We calculate the outward shift of the neighbours and maximum shift of a host atom of 13 tin vacancies with MACE-MPA-0, using MACE, and collect the results in the table below.

```
crystal    crystal structure                                                                   defect  mean outward shift of neighbours (Å)  max. shift of a host atom (Å)
Sn3PbO4                    –                        Sn vacancy (site 1 of 2), sheet, cell of 31 atoms                                 0.359                           0.37
Pt2Sn3              P6_3/mmc                               Sn vacancy (6-fold site), cell of 29 atoms                                 0.198                           0.26
SnO2                P4_2/mnm                                             Sn vacancy, cell of 23 atoms                                 0.087                           0.13
SnSiO4               P-42_1m                                             Sn vacancy, cell of 23 atoms                                 0.053                           0.08
CuAu5Sn6                C2/m                              Sn vacancy (next to 6 Au), cell of 35 atoms                                 0.051                           0.15
Li5Sn2                  R-3m                                             Sn vacancy, cell of 27 atoms                                 0.030                           0.26
SnTe                    R-3m  Sn vacancy, +0.75% biaxial strain in the (0001) plane, cell of 31 atoms                                 0.011                           0.05
Si3Ge3Sn                Imm2                     Sn vacancy (next to 2 Ge and 2 Si), cell of 27 atoms                                -0.387                           0.45
Si3Ge5Sn2                 C2                                             Sn vacancy, cell of 29 atoms                                -0.399                           0.48
Si2GeSn                  R3m                                             Sn vacancy, cell of 51 atoms                                -0.473                           0.64
Si5Sn                   P3m1                               Sn vacancy (site 1 of 2), cell of 35 atoms                                -0.565                           0.66
Si4Ge3Sn3                R3m                              Sn vacancy (next to 4 Si), cell of 29 atoms                                -0.784                           2.56
SiSn                     R3m                               Sn vacancy (site 2 of 5), cell of 29 atoms                                -0.793                           2.55
```

- The Sn vacancy in Sn3PbO4 has the largest outward shift of the neighbours in the table (0.359 Å), and the Sn vacancy in SiSn has the smallest outward shift of the neighbours (-0.793 Å).
- Crystals with a larger outward shift of the neighbours mostly have a smaller maximum shift of a host atom.
- A case that does not fit is the comparison of the Sn vacancy in Sn3PbO4 (outward shift of the neighbours 0.359 Å, maximum shift of a host atom 0.37 Å) with the Sn vacancy in SnTe (outward shift of the neighbours 0.011 Å, maximum shift of a host atom 0.05 Å), where the larger outward shift of the neighbours is accompanied by a larger maximum shift of a host atom.
- The 7 crystals that contain silicon have a mean outward shift of the neighbours of -0.478 Å, and the others have one of 0.123 Å.